### Films that contain sodium: minimum direct gap and ionisation energy

The values in the following table are the minimum direct gap and ionisation energy of 10 films that contain sodium. I obtained them from PBEsol calculations carried out in GPAW. The structures used here had been relaxed beforehand with r2SCAN, not with the method of the calculations themselves.

| crystal | crystal structure | film | minimum direct gap (eV) | ionisation energy (eV) |
|---|---|---|---|---|
| NaTaN2(11-20) | R-3m | 4.7 Å | 0.3 | 3.697 |
| Na3Sb(0001) | P6_3/mmc | 19.1 Å | 0.5 | 2.812 |
| NaInSe2(11-20) | R-3m | 6.0 Å | 0.9 | 4.669 |
| Na3BiO4(010) | P2/c | 13.4 Å | 1.0 | 4.718 |
| Na2Se(110) | antifluorite | 4.8 Å | 2.2 | 4.393 |
| NaNO2(100) | Imm2 | 7.1 Å | 2.6 | 5.512 |
| NaBiF6(001) | Fm-3m | 4.3 Å | 3.2 | 9.394 |
| NaMoO3F(010) | P2_1/m | 3.7 Å | 3.6 | 7.925 |
| NaI(001) | rock salt | 12.8 Å | 3.7 | 6.080 |
| NaReO4(101) | I4_1/a | 9.8 Å | 3.7 | 7.103 |

Where one crystal has a larger minimum direct gap than another, its ionisation energy is usually higher too. The ionisation energy of NaI(001) is lower than that of NaBiF6(001) (6.080 eV against 9.394 eV), even though NaI(001) has the larger minimum direct gap (3.7 eV against 3.2 eV).